### Computed ionisation energy, band gap and electron affinity for films that contain oxygen

The following table gives ionisation energy, band gap and electron affinity for 12 films that contain oxygen. The values were obtained from PW91 calculations performed with SIESTA 5.4.2. Prior to these calculations, all structures were relaxed using PBE.

```
crystal            crystal structure    film  ionisation energy (eV)  band gap (eV)  electron affinity (eV)
BaAu2PbO4(010)                  C2/m   7.6 Å                    4.58           0.21                   4.375
HfGeO4(100)                     Cmmm   9.9 Å                    7.62           0.42                   7.205
LiO(11-20)                  P6_3/mmc   4.7 Å                    4.43           1.83                   2.602
Li3Al2GaO6(10-10)               P31m   9.3 Å                    5.94           1.96                   3.981
Li2TaSbO6(11-20)                 R-3   7.8 Å                    7.12           1.97                   5.154
Ti2N2O(010)                   Cmc2_1   6.1 Å                    4.50           2.09                   2.404
NbBO4(110)                  I4_1/amd   4.4 Å                    7.79           2.37                   5.412
AgReO4(001)                   I4_1/a  11.6 Å                    7.41           2.44                   4.971
ZnBeO2(11-20)                   P3m1   5.9 Å                    6.19           2.71                   3.477
ZnWO4(001)                      P2/c  10.0 Å                    7.56           3.18                   4.384
LiAlO2(001)                 P4_12_12   9.4 Å                    6.39           3.80                   2.592
Lu2Si2O7(110)                   C2/m  10.6 Å                    6.55           4.19                   2.354
```

- In terms of electron affinity, HfGeO4(100) (7.205 eV) and Lu2Si2O7(110) (2.354 eV) mark the two ends of the range.
- The table shows a tendency for ionisation energy and electron affinity to increase together: where the ionisation energy is higher, the electron affinity is mostly larger.
- The tendency does not hold for Lu2Si2O7(110) compared with BaAu2PbO4(010). Although the ionisation energy of Lu2Si2O7(110) is higher, 6.55 eV as opposed to 4.58 eV, its electron affinity of 2.354 eV is smaller than the 4.375 eV of BaAu2PbO4(010).
- ZnWO4(001) and Li2TaSbO6(11-20) also do not follow the trend. The ionisation energy is higher for ZnWO4(001) (7.56 eV) than for Li2TaSbO6(11-20) (7.12 eV), while the electron affinity of ZnWO4(001) (4.384 eV) is smaller than that of Li2TaSbO6(11-20) (5.154 eV).
- Although their ionisation energy is almost equal, at 7.62 eV for HfGeO4(100) and 7.56 eV for ZnWO4(001), the two differ markedly in electron affinity: 7.205 eV against 4.384 eV.